## Calculated work function and density of states near the Fermi level for films with (010) faces

Here are work function and density of states near the Fermi level for 9 films with (010) faces. All values come from LDA calculations run in CP2K. All geometries had been relaxed with PBE before this step.

<table>
<tr><th>crystal</th><th>crystal structure</th><th>film</th><th>work function (eV)</th><th>DOS within 0.2 eV of the Fermi level (states/eV per atom)</th></tr>
<tr><td>ZrTiN(010)</td><td>Cmmm</td><td>15.4 Å</td><td>3.6</td><td>0.83</td></tr>
<tr><td>CuAsS(010)</td><td>Pnma</td><td>3.8 Å</td><td>5.1</td><td>0.18</td></tr>
<tr><td>CoNiSiGe(010)</td><td>Pmn2_1</td><td>10.6 Å</td><td>4.7</td><td>0.79</td></tr>
<tr><td>Zr3TiN2(010)</td><td>Amm2</td><td>7.7 Å</td><td>3.7</td><td>0.93</td></tr>
<tr><td>CuAgO2(010)</td><td>C2/m</td><td>7.1 Å</td><td>5.5</td><td>0.70</td></tr>
<tr><td>AgMo4(010)</td><td>Fmmm</td><td>6.6 Å</td><td>5.1</td><td>0.94</td></tr>
<tr><td>TiMo2(010)</td><td>Fmmm</td><td>4.6 Å</td><td>4.9</td><td>1.56</td></tr>
<tr><td>ZrTi5N6(010)</td><td>C2/m</td><td>13.7 Å</td><td>3.6</td><td>0.43</td></tr>
<tr><td>Mo2AsP(010)</td><td>Pmc2_1</td><td>6.4 Å</td><td>3.8</td><td>0.69</td></tr>
</table>

If we group the 3 crystals that contain zirconium on their own, their work function averages 3.6 eV. The others average 4.8 eV. We see no clear connection between work function and density of states near the Fermi level for these crystals.